For 10 crystals of space group Pmmm that contain tin, mean nearest-neighbour distance, density and formation energy were computed using HSE06 in the unnamed plane-wave code, and the results are collected below. No calculation lies behind the mean atomic mass. It is fixed by the composition in the formula.

| crystal | mean nearest-neighbour distance (Å) | density (g/cm³) | mean atomic mass (u) | formation energy (eV/atom) |
|---|---|---|---|---|
| Ni7Cu4PdSn4 | 2.6065 | 9.7 | 77.9 | -0.1405 |
| CoCuAgSn | 2.6324 | 9.7 | 87.3 | 0.3337 |
| Ni5Cu4Pd3Sn4 | 2.6647 | 9.9 | 83.9 | -0.2246 |
| CuPd2Sn | 2.7455 | 10.6 | 98.8 | -0.4851 |
| NiCuPd4Sn2 | 2.7005 | 10.8 | 98.2 | -0.4887 |
| NiAgPd4Sn2 | 2.7756 | 10.9 | 103.7 | -0.4434 |
| Co2Cu2AgAuSn2 | 2.6367 | 11.0 | 98.4 | 0.2797 |
| Cu2AuPd6Sn3 | 2.7737 | 11.5 | 109.9 | -0.5110 |
| NiAuPd4Sn2 | 2.7799 | 12.1 | 114.8 | -0.4763 |
| CoCuAuSn | 2.6643 | 12.3 | 109.5 | 0.2197 |

Series with one element replaced by the next heavier one in its group: NiCuPd4Sn2 10.8 g/cm³, NiAgPd4Sn2 10.9 g/cm³, NiAuPd4Sn2 12.1 g/cm³. The density increases at each step. A higher mean atomic mass tends to come with a higher density in this set. CoCuAgSn and Ni5Cu4Pd3Sn4 go against this: CoCuAgSn has the higher mean atomic mass (87.3 u against 83.9 u), yet its density is lower, 9.7 g/cm³ against 9.9 g/cm³. Averaged over the 4 crystals that contain gold, the density is 11.7 g/cm³, against 10.3 g/cm³ for the rest.